### Results for crystals of three elements: minimum direct gaps

Listed below are the minimum direct gaps of 9 crystals of three elements. The numbers come from calculations with HSE06 as the method and VASP 6.6.1 as the code. The geometries come from a prior relaxation with PBEsol, a method other than the one used for the properties. The mean atomic mass in the table is not a calculated result but follows directly from the formula.

\begin{tabular}{lrrr}
\hline
crystal & structure & minimum direct gap (eV) & mean atomic mass (u) \\
\hline
Si3Ge3Sn2 & Cm & 0.8 & 67.4 \\
La3ScO6 & R3 & 5.9 & 55.8 \\
ZnPbS2 & R-3m & 1.6 & 84.2 \\
ScTaO4 & C2/c & 5.4 & 48.3 \\
HfTi3O8 & I-42m & 4.1 & 37.5 \\
Al5As4N & R3m & 0.5 & 44.9 \\
CaZn2P2 & P-3m1 & 2.0 & 46.6 \\
Rb2PdCl4 & P4/mmm & 3.3 & 59.9 \\
Al3AsP2 & Imm2 & 2.3 & 36.3 \\
\hline
\end{tabular}

In these data the mean atomic mass does not follow the minimum direct gap in any evident way. Averaged over the 3 crystals that contain oxygen, the minimum direct gap is 5.1 eV, and over the remaining ones it is 1.8 eV.